### Calculation results for crystals that contain boron, densities of states near the Fermi level

This table holds calculated densities of states near the Fermi level for 11 crystals that contain boron. The method was r2SCAN, run in GPAW. Before these calculations, the structures had been relaxed with PBE. The column of mean atomic mass is not output of the calculations. It is taken from the formula.

\begin{tabular}{lrrr}
\hline
crystal & structure & DOS within 0.2 eV of the Fermi level (states/eV per atom) & mean atomic mass (u) \\
\hline
LiBC5 & Amm2 & 0.021 & 11 \\
KB2C6 & Amm2 & 0.218 & 15 \\
CrFeB8 & C2/m & 0.092 & 19 \\
LiZnB2 & P-6m2 & 0.139 & 23 \\
CsB2C6 & Amm2 & 0.223 & 25 \\
V2B3 & Cmcm & 0.383 & 27 \\
Ti3VB4 & Pm & 0.454 & 30 \\
FeCoB2 & Amm2 & 0.547 & 34 \\
NbFeB & P-62m & 0.433 & 53 \\
Nb4BPS2 & P-3m1 & 0.491 & 60 \\
TaReB & Fmmm & 0.578 & 126 \\
\hline
\end{tabular}

Crystals with a higher density of states near the Fermi level mostly have a higher mean atomic mass as well. KB2C6 and CrFeB8 break the tendency. With 0.218 states/eV per atom, the density of states near the Fermi level of KB2C6 is higher than the 0.092 states/eV per atom of CrFeB8. Its mean atomic mass, 15 u, is lower than the 19 u of CrFeB8. Averaged over the 3 crystals that contain carbon, the density of states near the Fermi level is 0.154 states/eV per atom. Averaged over the others, it is 0.390 states/eV per atom.